We calculate the densities of states near the Fermi level of 9 crystals that contain niobium with r2SCAN+rVV10, running VASP, and collect the results in this table. Before these calculations, we relax all crystal structures with PBE+D3(BJ). The formula alone fixes the mean atomic mass, so this column is not a calculated result.

```
crystal            DOS within 0.2 eV of the Fermi level (states/eV per atom)  mean atomic mass (u)
NbPBr (P3m1)                                                            0.83                  67.9
NbReSe2S2 (P-6m2)                                                       0.69                  83.5
NbPS4 (P-6m2)                                                           0.58                  42.0
NbS2 (CdI2 type)                                                        0.52                  52.3
NbWSeS3 (P3m1)                                                          0.44                  75.3
NbWSe4 (P-6m2)                                                          0.44                  98.8
NbWS4 (Cm)                                                              0.41                  67.5
NbMoS4 (R3m)                                                            0.40                  52.8
NbSbAs2F2 (P-6m2)                                                       0.26                  67.1
```

The density of states near the Fermi level and the mean atomic mass show no clear relation in this table. NbSbAs2F2 shows the lowest density of states near the Fermi level (0.26 states/eV per atom), while NbPBr shows the highest (0.83 states/eV per atom).